# Table of lattice parameters a: crystals of space group I4mm that contain sulfur

The lattice parameters a of 7 crystals of space group I4mm that contain sulfur were computed with CP2K, using LDA, and are shown in the following table. The mean atomic mass in the table is not a result of the calculations. It follows directly from the formula.

| crystal | a (Å) | mean atomic mass (u) |
|---|---|---|
| SnPb4Te2S3 | 4.280 | 129.89 |
| HgSnPb3S5 | 4.059 | 110.12 |
| ZnSnPb3S5 | 4.048 | 96.60 |
| MgSnPb3S5 | 4.041 | 92.49 |
| Cd4SnTe2S3 | 4.028 | 91.97 |
| Ge4SnTe2S3 | 4.006 | 76.06 |
| Mg4SnTe2S3 | 3.971 | 56.73 |

The lattice parameter a ranges from 3.971 Å for Mg4SnTe2S3 to 4.280 Å for SnPb4Te2S3. In this table, ranking the crystals by lattice parameter a and ranking them by mean atomic mass gives identical lists. Averaged over the 4 crystals that contain lead, the lattice parameter a is 4.107 Å. The remaining crystals give a mean of 4.002 Å.